### Calculated density and mean nearest-neighbour distance for crystals of space group Pm that contain tin

For 12 crystals of space group Pm that contain tin, the density and mean nearest-neighbour distance were calculated at the LDA level in CP2K 2026.2. The results are tabulated below.

| crystal | density (g/cm³) | mean nearest-neighbour distance (Å) |
|---|---|---|
| Si3GeSn2N8 | 4.9 | 1.77 |
| Si3GeSnC3 | 4.8 | 1.96 |
| Si6SnC | 3.4 | 2.14 |
| Si4Ge11Sn | 4.9 | 2.39 |
| Si5Ge8Sn6C | 5.2 | 2.39 |
| GeSn6C | 6.2 | 2.39 |
| GeSnS2 | 5.1 | 2.46 |
| ZnSnTeSe | 5.9 | 2.54 |
| GeSnSe2 | 6.0 | 2.67 |
| CuAg2Sn | 10.0 | 2.77 |
| HgSnTeSe | 8.2 | 2.84 |
| GeSnTe2 | 6.5 | 2.88 |

GeSnTe2 came out with the largest mean nearest-neighbour distance, 2.88 Å. At the other end, Si3GeSn2N8 gave 1.77 Å. In most cases, the crystals with the higher density also showed the larger mean nearest-neighbour distance. Against the tendency, Si3GeSn2N8 shows a higher density than Si6SnC (4.9 g/cm³ vs. 3.4 g/cm³), while its mean nearest-neighbour distance is smaller (1.77 Å vs. 2.14 Å). For GeSnS2 2.46 Å, GeSnSe2 2.67 Å, GeSnTe2 2.88 Å, with one element moving down its group, each step gave a higher mean nearest-neighbour distance.

The results said nothing about whether all of these crystals could be made. Several were purely hypothetical.